Each row of the table is one of 11 crystals that contain cadmium. The columns give the formation energy, volume per atom, band gap and density. These are results of PBE calculations in GPAW.

| crystal | structure | formation energy (eV/atom) | volume per atom (Å³) | band gap (eV) | density (g/cm³) |
|---|---|---|---|---|---|
| Ca2Cd2SbAsI2 | Fmm2 | −0.73 | 42.240 | 1.1 | 3.712 |
| Cd8Te6SeS | Pmm2 | −0.49 | 33.649 | 0.5 | 5.478 |
| Cd4TeSe3 | Pmm2 | −0.58 | 31.047 | 0.3 | 5.443 |
| CdSe | P6_3/mmc | −0.52 | 28.194 | 0.2 | 5.636 |
| CdGe2Te3 | P-3m1 | −0.14 | 27.482 | 0.0 | 6.450 |
| CdHgS2 | Pmn2_1 | −0.42 | 26.479 | 0.3 | 5.913 |
| MgCd3S4 | Amm2 | −0.85 | 25.147 | 1.5 | 4.043 |
| Zr2CdHgS6 | R32 | −0.98 | 22.875 | 0.9 | 4.993 |
| CdRuP2 | R3m | 0.05 | 21.145 | 0.0 | 5.408 |
| Li6CdCl8 | Fm-3m | −1.70 | 19.023 | 4.2 | 2.547 |
| CdCo2Hg | Heusler | 0.49 | 15.505 | 0.0 | 11.536 |

As a rule, a larger band gap goes with a lower formation energy in this table. Compare Cd8Te6SeS with Cd4TeSe3. Cd8Te6SeS has a band gap of 0.5 eV, Cd4TeSe3 one of 0.3 eV. Still, Cd8Te6SeS has a higher formation energy, with −0.49 eV/atom against −0.58 eV/atom.